## Crystals of space group F-43m and their minimum direct gap and electronic permittivity

Calculations with PBEsol in Quantum ESPRESSO provided the minimum direct gap and electronic permittivity for the 8 crystals of space group F-43m in the following table. With PBE, the crystal structures had been relaxed prior to the calculations reported here.

```
crystal   minimum direct gap (eV)  electronic relative permittivity
ZrSiO4                       5.01                             2.326
KNaTiF6                      4.79                             2.070
TiSiO4                       4.26                             2.611
HfTiO4                       4.02                             2.688
NaTiTlF6                     3.87                             2.458
HfSnO4                       3.70                             2.293
KAgSiF6                      3.23                             2.053
KAgSnF6                      1.64                             2.366
```

Between electronic permittivity and minimum direct gap, the table shows no evident trend. Taking only the 3 crystals that contain potassium, the mean electronic permittivity comes to 2.163. The remaining crystals give 2.475.